For 9 crystals of space group Imm2 that contain tellurium we now have density and mean nearest-neighbour distance, calculated at the AM05 level in SIESTA. They are all in the table.

| crystal | density (g/cm³) | mean nearest-neighbour distance (Å) |
|---|---|---|
| AlGaTeS2 | 3.8 | 2.36 |
| Ge2SnTeS2 | 5.3 | 2.71 |
| Ga2Te3 | 5.4 | 2.62 |
| Sc2GeTe3Se | 5.5 | 2.77 |
| GeSb2Te3Se | 6.0 | 2.80 |
| Cd2SnTeS2 | 6.2 | 2.78 |
| GeBi2Te3Se | 7.0 | 2.85 |
| SnPb2TeS2 | 7.1 | 2.96 |
| Hg2SnTeS2 | 8.2 | 2.77 |

In most cases the crystal with the higher density also has the larger mean nearest-neighbour distance. Hg2SnTeS2 and GeSb2Te3Se don't fit this. The density of Hg2SnTeS2 is higher (8.2 g/cm³ vs. 6.0 g/cm³), but its mean nearest-neighbour distance of 2.77 Å is smaller than the 2.80 Å of GeSb2Te3Se. Of all crystals in the table, SnPb2TeS2 has the largest mean nearest-neighbour distance (2.96 Å) and AlGaTeS2 the smallest mean nearest-neighbour distance (2.36 Å). One caveat: calculations of this type can't tell whether all of these crystals can be made, and some are only on paper.